This table holds elastic constant C33, minimum optical phonon frequency, density and Debye temperature of 9 crystals of space group R-3. Each value is a PET-OMAD-S result from UPET.

| crystal | C33 (GPa) | min. optical phonon at Γ (cm⁻¹) | density (g/cm³) | elastic Debye temperature (K) |
|---|---|---|---|---|
| Li2WGeO6 | 301.55 | -112.0 | 6.377 | 623.4 |
| CrW3O12 | 120.61 | -383.2 | 6.563 | 410.2 |
| MgPdF6 | 87.94 | 130.0 | 4.136 | 376.8 |
| AlInS3 | 138.58 | 72.7 | 4.067 | 368.6 |
| KSbO3 | 83.95 | 128.5 | 4.483 | 357.6 |
| AlInSe3 | 110.81 | 57.2 | 5.517 | 253.8 |
| Li2NbSbSe6 | 76.62 | -35.5 | 5.398 | 218.7 |
| La2ZnNiSe6 | 72.46 | 52.4 | 6.681 | 198.1 |
| AlInTe3 | 73.06 | 39.5 | 5.990 | 156.6 |

Of all entries, Li2WGeO6 shows the highest Debye temperature (623.4 K) and AlInTe3 the lowest (156.6 K). The table shows a tendency: a higher Debye temperature goes mostly with a higher elastic constant C33. CrW3O12 and AlInS3 go against this. CrW3O12 has the higher Debye temperature (410.2 K against 368.6 K), yet its elastic constant C33 is lower: 120.61 GPa against 138.58 GPa. Down the group the Debye temperature drops without a break: AlInS3 368.6 K, AlInSe3 253.8 K, AlInTe3 156.6 K. Averaged over the 3 crystals that contain oxygen, the Debye temperature comes to 463.7 K. Over the others it comes to 262.1 K.

The table lists imaginary phonon frequencies as negative numbers. Any such value shows that the structure is not stable in this form.